Calculated maximum gap near the Fermi level and maximum atomic spin moment are given below for 9 point defects in crystals that contain magnesium. All values were obtained with PBE using Quantum ESPRESSO.

| crystal | crystal structure | defect | max. gap near the Fermi level (eV) | max. spin moment of an atom (μB) |
|---|---|---|---|---|
| MgSiO3 | C2/m | Li-doped, cell of 30 atoms | 4.575 | 0.14 |
| Mg4ZrN4 | P-43m | Cu-doped, cell of 36 atoms | 2.221 | 0.18 |
| CsMgCl3 | P6_3/mmc | Mg vacancy, cell of 29 atoms | 5.207 | 0.18 |
| Mg2TiO4 | Imma | Mg-on-Ti antisite, cell of 28 atoms | 2.412 | 0.29 |
| Mg3Zn2CdO6 | P3m1 | Mg vacancy (site 3 of 3), cell of 35 atoms | 1.146 | 0.29 |
| MgZn2O3 | P6_3mc | Zn vacancy (site 1 of 2), cell of 35 atoms | 1.378 | 0.34 |
| MgZnCl4 | – | 25% Cu, sheet | 3.321 | 0.53 |
| MgZnO2 | Cm | 16.7% N | 0.845 | 0.60 |
| MgZnSe2 | P-4m2 | 25% Fe | 0.635 | 3.26 |

The largest maximum gap near the Fermi level here belongs to the Mg vacancy in CsMgCl3 (5.207 eV), and the smallest to MgZnSe2 with 25% Fe (0.635 eV). Where the maximum atomic spin moment is larger, the maximum gap near the Fermi level is usually smaller, although the relation is not strict. The tendency does not hold for MgZnCl4 with 25% Cu and the Mg vacancy in Mg3Zn2CdO6. Although MgZnCl4 with 25% Cu has a larger maximum atomic spin moment (0.53 μB, against 0.29 μB for the Mg vacancy in Mg3Zn2CdO6), its maximum gap near the Fermi level of 3.321 eV is larger than the 1.146 eV of the Mg vacancy in Mg3Zn2CdO6.